Below are 7 films that contain hafnium with their surface energy, ionisation energy and band gap. All values were calculated with LDA using SIESTA 5.4.2.

| crystal | crystal structure | film | surface energy (J/m²) | ionisation energy (eV) | band gap (eV) |
|---|---|---|---|---|---|
| HfSiO4(110) | I4_1/amd | 9.3 Å | 1.782 | 8.1 | 4.496 |
| ZrHfO4(010) | Pc | 5.0 Å | 2.058 | 7.4 | 3.439 |
| HfTiO4(100) | I-4m2 | 7.8 Å | 1.009 | 7.0 | 2.996 |
| ZrHf3O8(010) | Cmmm | 10.4 Å | 1.480 | 7.1 | 2.723 |
| HfO2(010) | P2_1/c | 10.4 Å | 3.134 | 3.7 | 2.186 |
| HfSO(001) | P2_13 | 8.4 Å | 1.861 | 5.2 | 1.998 |
| HfWO4(100) | P4/nmm | 3.5 Å | 1.370 | 3.9 | 0.225 |

Band gap and ionisation energy tend to rise together in this table. An exception: HfTiO4(100), with band gap 2.996 eV, has an ionisation energy of 7.0 eV, while ZrHf3O8(010), with band gap 2.723 eV, has 7.1 eV. So HfTiO4(100) has the larger band gap, but its ionisation energy is lower. Of all entries, HfSiO4(110) has the highest ionisation energy, at 8.1 eV, and HfO2(010) the lowest, at 3.7 eV.